This memo reports work function, surface energy and density of states near the Fermi level for 6 films with (0001) faces. All values come from PBEsol calculations in ABINIT 10.8.3.

```
crystal,crystal structure,film,work function (eV),surface energy (J/m²),DOS within 0.2 eV of the Fermi level (states/eV per atom)
IrRu2(0001),CdI2 type,13.2 Å,5.29,3.19,1.162
Rh(0001),hcp,6.5 Å,5.42,2.45,2.072
Sc(0001),hcp,10.2 Å,3.54,1.39,2.676
MgAl2(0001),CdI2 type,7.2 Å,4.11,1.04,0.603
Ag(0001),R-3m,21.0 Å,4.57,1.00,0.301
Li(0001),R-3m,5.0 Å,3.45,0.53,0.538
```

The work function ranges from 3.45 eV for Li(0001) up to 5.42 eV for Rh(0001). The work function and the surface energy mostly increase together across the table. One exception is Ag(0001) compared with Sc(0001). Its work function is larger (4.57 eV against 3.54 eV), while its surface energy is lower (1.00 J/m² against 1.39 J/m²).